## Computed formation energy and band gap of selected crystals of space group Amm2 that contain oxygen

The table lists the formation energy and band gap of 8 crystals of space group Amm2 that contain oxygen, calculated with r2SCAN in GPAW 26.7.0. The mean atomic masses listed are formula-based values, not calculation results.

| crystal | mean atomic mass (u) | formation energy (eV/atom) | band gap (eV) |
|---|---|---|---|
| ScGe2BiO6 | 50 | -1.606 | 0.00 |
| KScPb2O6 | 59 | -1.618 | 0.00 |
| ZnCdSn4O10 | 51 | -1.689 | 1.32 |
| RuWO5 | 52 | -1.699 | 0.00 |
| W3MoO12 | 52 | -2.247 | 0.67 |
| MgSiP2O8 | 20 | -2.392 | 4.46 |
| Ba2TiPbO6 | 63 | -2.632 | 1.00 |
| Ba3SrZr2O8 | 58 | -3.364 | 3.69 |

The highest formation energy is found for ScGe2BiO6, the lowest formation energy for Ba3SrZr2O8. The data show a general trend of formation energy falling with increasing band gap. For ZnCdSn4O10 and W3MoO12 the trend does not hold: ZnCdSn4O10 has the larger band gap (1.32 eV, 0.67 eV for W3MoO12), and its formation energy of -1.689 eV/atom is higher than the -2.247 eV/atom of W3MoO12.